**Calculated net spin moment per atom and density of states near the Fermi level of films that contain titanium**

In what follows, 8 films that contain titanium are compared by their net spin moment per atom and density of states near the Fermi level, all calculated with WC in FLEUR. Structural relaxation preceded these calculations and was done with PBEsol.

```
crystal          crystal structure                     film  net moment per atom (μB)  DOS within 0.2 eV of the Fermi level (states/eV per atom)
TiVSi2(100)                      –    7 Å, V at the surface                     0.050                                                       0.89
LuTi2Ge2Sb(100)                  –   7 Å, Lu at the surface                     0.134                                                       0.82
TiAu2(001)                  I4/mmm                   16.9 Å                     0.150                                                       0.92
Zr3TiZnPt(100)                   –  11 Å, Ti at the surface                     0.155                                                       1.28
Ti6SnPb(0001)                    –  10 Å, Sn at the surface                     0.187                                                       1.31
TiVSi(001)                       –    7 Å, V at the surface                     0.217                                                       1.22
Ti6InPb(0001)                    –  10 Å, In at the surface                     0.250                                                       1.32
ZrTi(111)                        –  10 Å, Ti at the surface                     0.500                                                       1.63
```

In general, a higher density of states near the Fermi level goes together with a larger net spin moment per atom, though not in every case. Against this tendency, TiVSi2(100) has a higher density of states near the Fermi level than LuTi2Ge2Sb(100) (0.89 states/eV per atom against 0.82 states/eV per atom) but a smaller net spin moment per atom (0.050 μB against 0.134 μB). Of the crystals listed, ZrTi(111) has the largest net spin moment per atom, 0.500 μB, and TiVSi2(100) the smallest, 0.050 μB.